The table lists lattice parameter c, density of states near the Fermi level and mean nearest-neighbour distance for 8 crystals with the rutile structure, calculated with r2SCAN+rVV10 in VASP.

```
crystal  c (Å)  DOS within 0.2 eV of the Fermi level (states/eV per atom)  mean nearest-neighbour distance (Å)
RuO2     3.111                                                        0.5                               1.9303
IrO2     3.177                                                        0.5                               1.9621
NbO2     2.885                                                        0.5                               2.0005
VO2      2.832                                                        0.4                               1.9117
MgGe2    5.384                                                        0.4                               2.3811
MgSi2    5.459                                                        0.3                               2.2859
TiSe2    3.563                                                        0.1                               2.4887
TiS2     3.419                                                        0.1                               2.3668
```

- VO2 has the smallest lattice parameter c in the table, at 2.832 Å. The largest lattice parameter c, 5.459 Å, is found for MgSi2.
- A larger lattice parameter c mostly goes with a larger mean nearest-neighbour distance in this set.
- The tendency does not hold in every case. Compare MgSi2 and TiSe2: the former has the larger lattice parameter c (5.459 Å against 3.563 Å), but its mean nearest-neighbour distance is smaller (2.2859 Å against 2.4887 Å).